The following table gives the outward shift of the neighbours and maximum shift of a host atom for 16 point defects in crystals that contain silicon. The values are results of GFN1-xTB calculations run in tblite.

| crystal | crystal structure | defect | mean outward shift of neighbours (Å) | max. shift of a host atom (Å) |
|---|---|---|---|---|
| Si4SnC5 | R3m | C vacancy (site 2 of 5), cell of 29 atoms | -0.158 | 0.3 |
| Si3Ge5Sn2 | C2 | Si vacancy (site 2 of 2), cell of 29 atoms | -0.235 | 0.4 |
| SiGe5Sn2 | R3m | Ge-on-Sn antisite (next to 4 Ge), cell of 32 atoms | -0.135 | 0.2 |
| Si2GeSn | P-4m2 | Si-on-Ge antisite, cell of 32 atoms | -0.059 | 0.1 |
| SiGe11 | P3m1 | Si-on-Ge antisite (site 8 of 11), cell of 48 atoms | -0.026 | 0.0 |
| SiGe4C | P3m1 | Si-on-C antisite, cell of 24 atoms | 0.399 | 0.4 |
| Si5PbC6 | Pm | C vacancy (site 1 of 6), cell of 23 atoms | 0.141 | 0.7 |
| Si2Sn | Imm2 | Si vacancy (next to 1 Si and 3 Sn), cell of 29 atoms | -0.397 | 0.7 |
| SiGe3 | C2/m | Si vacancy, +1% biaxial strain in the (11-20) plane, cell of 31 atoms | -0.139 | 0.2 |
| Si2Ge | C2/m | Ge-on-Si antisite (next to 2 Ge and 2 Si), −3% biaxial strain in the (001) plane, cell of 36 atoms | 0.042 | 0.0 |
| Si3Ge4Sn | P3m1 | Ge vacancy (site 4 of 4), cell of 31 atoms | -0.075 | 0.2 |
| SiGeSn | P3m1 | Sn-on-Si antisite (next to 4 Sn), cell of 24 atoms | 0.179 | 0.4 |
| Si4Ge5Sn | I-4 | Ge vacancy (next to 4 Si), cell of 39 atoms | -0.335 | 0.4 |
| Si3Ge3SnC | P3m1 | C-on-Si antisite (site 1 of 3), cell of 32 atoms | -0.245 | 0.3 |
| Si4GeSn3 | P3m1 | Ge-on-Si antisite (site 3 of 4), cell of 32 atoms | 0.053 | 0.1 |
| SiGe15 | Pm | Ge vacancy (site 2 of 15), cell of 31 atoms | -0.106 | 0.1 |

Within this set, the outward shift of the neighbours shows no evident dependence on the maximum shift of a host atom. Averaged over the 10 crystals that contain tin, the outward shift of the neighbours is -0.141 Å. The average for the other crystals is 0.052 Å. The outward shift of the neighbours ranges from -0.397 Å for the Si vacancy in Si2Sn to 0.399 Å for the Si-on-C antisite in SiGe4C.